The table lists the outward shift of the neighbours and gap between filled and empty levels of 7 point defects in crystals that contain silicon, all calculated with r2SCAN in the unnamed code.

| crystal | crystal structure | defect | mean outward shift of neighbours (Å) | gap between filled and empty levels (eV) |
|---|---|---|---|---|
| Si11Sn | R3 | Si vacancy (site 2 of 7), cell of 23 atoms | -0.193 | 0.00 |
| SiGe2Sn | P-4m2 | Ge-on-Sn antisite, cell of 32 atoms | -0.131 | 0.30 |
| SiGe | zinc blende | Si-on-Ge antisite, cell of 32 atoms | -0.034 | 0.79 |
| ZnAl6SiN8 | Pm | N vacancy (site 5 of 6), cell of 31 atoms | 0.000 | 0.94 |
| Hf2SiSnO8 | I-4m2 | Sn vacancy, cell of 47 atoms | 0.054 | 0.71 |
| Si2Ge3Sn | I-4m2 | Sn-on-Ge antisite (next to 2 Si and 2 Sn), +1% biaxial strain in the (001) plane, cell of 54 atoms | 0.119 | 0.34 |
| SiGe2Sn3N8 | Pm | Sn-on-Ge antisite (site 2 of 2), cell of 28 atoms | 0.141 | 1.38 |

Sorting the table by gap between filled and empty levels shows the outward shift of the neighbours increasing for the most part. The Si-on-Ge antisite in SiGe and the Sn-on-Ge antisite in Si2Ge3Sn do not fit the pattern. With 0.79 eV, the Si-on-Ge antisite in SiGe has a larger gap between filled and empty levels than the Sn-on-Ge antisite in Si2Ge3Sn with 0.34 eV, yet the outward shift of the neighbours of the Si-on-Ge antisite in SiGe (-0.034 Å) is smaller than that of the Sn-on-Ge antisite in Si2Ge3Sn (0.119 Å).